## Lattice parameter c and elastic constant C33 of crystals of space group R3c that contain oxygen

Listed here are 10 crystals of space group R3c that contain oxygen with their lattice parameter c and elastic constant C33. The values come from calculations with PET-OMAD-S, run in UPET.

| crystal | c (Å) | C33 (GPa) |
|---|---|---|
| LiNbO3 | 13.838 | 226 |
| GaInO3 | 13.805 | 234 |
| LiTaO3 | 13.772 | 267 |
| ScGaO3 | 13.749 | 247 |
| AlInO3 | 13.335 | 223 |
| AlBiO3 | 13.262 | 231 |
| LiOsO3 | 13.257 | 238 |
| AlGaO3 | 13.202 | 385 |
| ScAlO3 | 13.168 | 240 |
| NiBiO3 | 13.115 | 171 |

In this set, the lattice parameter c does not follow the elastic constant C33 in any recognizable way. Averaged over the 4 crystals that contain aluminium, the lattice parameter c is 13.242 Å, against 13.589 Å for the rest. In this set the lattice parameter c is largest for LiNbO3 (13.838 Å) and smallest for NiBiO3 (13.115 Å).